With WC in SIESTA 5.4.2, the electron affinity, ionisation energy and band gap were calculated for 11 films that contain gallium, and the table collects the results. The geometries come from an earlier relaxation with PBE.

| crystal | crystal structure | film | electron affinity (eV) | ionisation energy (eV) | band gap (eV) |
|---|---|---|---|---|---|
| GaInO3(0001) | R-3 | 9.5 Å | 4.638 | 6.3 | 1.67 |
| Ga4InAs5(100) | Imm2 | 6.2 Å | 4.547 | 5.0 | 0.42 |
| Al2Ga2AsP3(010) | Cm | 5.9 Å | 4.449 | 5.5 | 1.06 |
| GaBP2(11-20) | P3m1 | 3.5 Å | 4.274 | 5.5 | 1.23 |
| GaAlP2(11-20) | R3m | 7.8 Å | 4.149 | 5.4 | 1.28 |
| Ga3AlN4(010) | Cm | 8.0 Å | 3.881 | 5.7 | 1.86 |
| Ga5Sb4As(100) | Imm2 | 4.3 Å | 3.753 | 4.9 | 1.10 |
| GaIn4Bi5(100) | I-4m2 | 4.8 Å | 3.685 | 4.3 | 0.63 |
| AlGaInP3(010) | Cm | 4.0 Å | 3.534 | 5.6 | 2.03 |
| AlGaO3(0001) | R-3 | 17.9 Å | 3.093 | 6.6 | 3.54 |
| SrGa2H2(11-20) | P-3m1 | 4.4 Å | 3.016 | 3.3 | 0.31 |

A larger band gap mostly goes with a higher ionisation energy. The tendency does not hold for AlGaInP3(010) and GaInO3(0001): the band gap of AlGaInP3(010) is larger (2.03 eV against 1.67 eV), but its ionisation energy, 5.6 eV, is lower than that of GaInO3(0001), 6.3 eV. In the table, the largest band gap belongs to AlGaO3(0001) (3.54 eV) and the smallest band gap to SrGa2H2(11-20) (0.31 eV).